# The band gap and Poisson's ratio of crystals of space group I-42d from calculation

Below are the band gap and Poisson's ratio of 8 crystals of space group I-42d. They were calculated, not measured. The method was HSE06, and the program was the unnamed code. The column of mean atomic mass was not calculated. It is derived from each formula.

```
crystal	band gap (eV)	Poisson's ratio	mean atomic mass (u)
CO2	10.1	0.1618	14.67
SiO2	7.6	0.0597	20.03
GeO2	5.8	0.2127	34.88
Ga2SiS	2.1	0.2522	49.90
SnO2	4.1	0.2818	50.24
AgAsN2	1.9	0.3280	52.70
LiGaSe2	3.2	0.2848	58.65
MgHgTe2	1.6	0.3351	120.02
```

In most pairs of crystals, the one with the higher Poisson's ratio also has the higher mean atomic mass. An exception appears with CO2 and SiO2. With 0.1618, CO2 has the higher Poisson's ratio, while SiO2 has 0.0597. The mean atomic mass of CO2, 14.67 u, is lower than the 20.03 u of SiO2.